This table lists the lattice parameter a and formation energy of 12 crystals of the NiAs type. The values were calculated with PBEsol in VASP.

```json
[
  {"crystal": "TiS", "a (Å)": 3.21, "formation energy (eV/atom)": -1.5890},
  {"crystal": "TiSe", "a (Å)": 3.36, "formation energy (eV/atom)": -1.2022},
  {"crystal": "FeO", "a (Å)": 2.82, "formation energy (eV/atom)": -0.9009},
  {"crystal": "TiTe", "a (Å)": 3.61, "formation energy (eV/atom)": -0.6893},
  {"crystal": "FeSi", "a (Å)": 2.70, "formation energy (eV/atom)": -0.4615},
  {"crystal": "CoS", "a (Å)": 3.30, "formation energy (eV/atom)": -0.4248},
  {"crystal": "RhAs", "a (Å)": 3.68, "formation energy (eV/atom)": -0.4124},
  {"crystal": "InS", "a (Å)": 3.80, "formation energy (eV/atom)": -0.4070},
  {"crystal": "MoAs", "a (Å)": 3.30, "formation energy (eV/atom)": -0.2456},
  {"crystal": "LiBi", "a (Å)": 4.42, "formation energy (eV/atom)": -0.2072},
  {"crystal": "CoSn", "a (Å)": 3.83, "formation energy (eV/atom)": -0.0669},
  {"crystal": "SbTe", "a (Å)": 4.01, "formation energy (eV/atom)": 0.0606}
]
```

The lattice parameter a ranges from 2.70 Å for FeSi to 4.42 Å for LiBi. The lattice parameter a and the formation energy seem to rise together. There may be exceptions to this.

Comparing TiSe and FeSi shows an exception. The lattice parameter a is larger for TiSe (3.36 Å) than for FeSi (2.70 Å). The formation energy, however, is lower for TiSe (-1.2022 eV/atom) than for FeSi (-0.4615 eV/atom). Likewise, TiTe and MoAs go against the tendency. The lattice parameter a is larger for TiTe (3.61 Å) than for MoAs (3.30 Å). The formation energy of TiTe (-0.6893 eV/atom) is nevertheless lower than that of MoAs (-0.2456 eV/atom). In lattice parameter a, TiSe and MoAs are very close, at 3.36 Å and 3.30 Å. In formation energy, they are far apart, at -1.2022 eV/atom and -0.2456 eV/atom. In the series TiS 3.21 Å, TiSe 3.36 Å, TiTe 3.61 Å, one element is replaced by the next one down its group. Each step increases the lattice parameter a.